For a first look at crystals that contain boron, the table shows the band gaps of 8 of them, as calculated with revPBE in VASP 6.6.1. Before these calculations, the crystal structures had been relaxed with a different method, PBE. You do not need a calculation for the mean atomic mass: it comes straight from the formula.

```
crystal           mean atomic mass (u)  band gap (eV)
B2PN (P-4m2)                     16.65          0.476
FeCoB (Fmmm)                     41.86          0.000
CoNiB (Fmmm)                     42.81          0.000
Y2GaBN4 (Cm)                     39.30          0.642
Al3Ga2BN6 (P3m1)                 26.27          2.854
Fe2NiPdB2 (Fmm2)                 49.74          0.000
MnFe2NiB2 (Fmm2)                 41.16          0.000
B2PN (Cm)                        16.65          0.165
```

Crystals with a larger band gap mostly have a lower mean atomic mass. The trend is not followed by Y2GaBN4 and B2PN (Cm). The band gap of Y2GaBN4 is larger (0.642 eV, against 0.165 eV for B2PN (Cm)), while the mean atomic mass of Y2GaBN4, at 39.30 u, is higher than the 16.65 u of B2PN (Cm). Averaged over the 4 crystals that contain nitrogen, the band gap is 1.034 eV. Over all the others, it is 0.000 eV.